Using SIESTA 5.4.2 with LDA, we obtained the gap between filled and empty levels, maximum shift of a host atom, outward shift of the neighbours and defect formation energy of 12 point defects in crystals that contain magnesium, listed in the table below.

| crystal | crystal structure | defect | gap between filled and empty levels (eV) | max. shift of a host atom (Å) | mean outward shift of neighbours (Å) | defect formation energy (eV) |
|---|---|---|---|---|---|---|
| MgCd2S3 | P3m1 | S vacancy (next to 1 Cd and 3 Mg), cell of 23 atoms | 1.7 | 0.782 | -0.25 | 3.871 |
| Mg2Ge | antifluorite | Ge-on-Mg antisite, cell of 24 atoms | 0.0 | 0.011 | 0.01 | 0.754 |
| Mg3Cd3Te2S4 | Pm | Te vacancy (site 1 of 2), cell of 47 atoms | 1.3 | 0.805 | -0.45 | 2.059 |
| MgTe | Imm2 | Te vacancy, +0.5% biaxial strain in the (110) plane, cell of 31 atoms | 1.9 | 0.470 | -0.41 | 1.948 |
| MgZn2O3 | Cmc2_1 | O vacancy (site 2 of 3), cell of 23 atoms | 1.7 | 0.285 | -0.13 | 5.468 |
| KMgF3 | cubic perovskite | Mg vacancy, cell of 39 atoms | 0.0 | 0.092 | 0.05 | 13.531 |
| MgZnCdTe3 | P3m1 | Cd vacancy, cell of 23 atoms | 0.0 | 0.344 | -0.33 | 2.328 |
| MgZnO2 | Cm | O vacancy (site 5 of 6), cell of 23 atoms | 2.1 | 0.241 | -0.15 | 5.103 |
| MgHgTe2 | R3m | Hg-on-Te antisite (next to 1 Hg and 3 Mg), cell of 28 atoms | 0.6 | 1.500 | -0.16 | 2.562 |
| MgZnF4 | Cmmm | Mg vacancy, −2% biaxial strain in the (001) plane, cell of 23 atoms | 0.0 | 0.137 | 0.11 | 12.770 |
| Mg2ZnCdO4 | P3m1 | Zn vacancy, cell of 31 atoms | 0.0 | 0.198 | 0.15 | 6.586 |
| CaMg3H8 | Immm | Mg vacancy (site 2 of 2), cell of 23 atoms | 1.4 | 0.797 | -0.17 | 3.502 |

The outward shift of the neighbours spans from -0.45 Å for the Te vacancy in Mg3Cd3Te2S4 to 0.15 Å for the Zn vacancy in Mg2ZnCdO4. The table shows a tendency for the outward shift of the neighbours to drop as the maximum shift of a host atom rises. Compare the Hg-on-Te antisite in MgHgTe2 and the Te vacancy in MgTe: the maximum shift of a host atom is 1.500 Å for the Hg-on-Te antisite in MgHgTe2 and 0.470 Å for the Te vacancy in MgTe, while the outward shift of the neighbours is -0.16 Å and -0.41 Å. Against the tendency, the outward shift of the neighbours of the Hg-on-Te antisite in MgHgTe2 is larger. The Zn vacancy in Mg2ZnCdO4 and the Ge-on-Mg antisite in Mg2Ge do not follow the tendency either. The Zn vacancy in Mg2ZnCdO4 reaches the larger maximum shift of a host atom of the two (0.198 Å against 0.011 Å), yet its outward shift of the neighbours (0.15 Å) is larger than that of the Ge-on-Mg antisite in Mg2Ge (0.01 Å). Averaged over the 4 crystals that contain tellurium, the outward shift of the neighbours is -0.34 Å. The remaining crystals average -0.05 Å.

The defects are neutral, and their energies are for atoms exchanged with the pure elements.